For 9 films that contain oxygen, I calculated surface energy, ionisation energy and band gap with PW91 in SIESTA, and the table collects them.

| crystal | crystal structure | film | surface energy (J/m²) | ionisation energy (eV) | band gap (eV) |
|---|---|---|---|---|---|
| BaO2(001) | I4/mmm | 10.4 Å | 0.268 | 4.19 | 2.53 |
| MgZnO2(11-20) | R-3m | 7.5 Å | 2.017 | 4.38 | 0.88 |
| ZrSiO4(110) | F-43m | 8.8 Å | 1.429 | 5.85 | 1.06 |
| Au2O3(010) | Fdd2 | 13.0 Å | 1.233 | 6.48 | 0.16 |
| TaInO4(010) | P2/c | 17.4 Å | 0.758 | 7.00 | 2.87 |
| Al2O3(100) | C2/m | 11.6 Å | 0.846 | 7.12 | 4.29 |
| YTaO4(010) | P2/c | 5.4 Å | 0.627 | 7.47 | 4.64 |
| SnO2(100) | rutile | 9.6 Å | 1.094 | 7.80 | 1.07 |
| GeO2(0001) | P3_121 | 11.5 Å | 0.599 | 8.20 | 3.12 |

Mostly, the crystals with a larger band gap show a lower surface energy. Compare Al2O3(100) with BaO2(001): Al2O3(100) has the larger band gap, 4.29 eV against 2.53 eV, while its surface energy of 0.846 J/m² is higher than the 0.268 J/m² of BaO2(001). The largest band gap in the table belongs to YTaO4(010) at 4.64 eV, and the smallest to Au2O3(010) at 0.16 eV.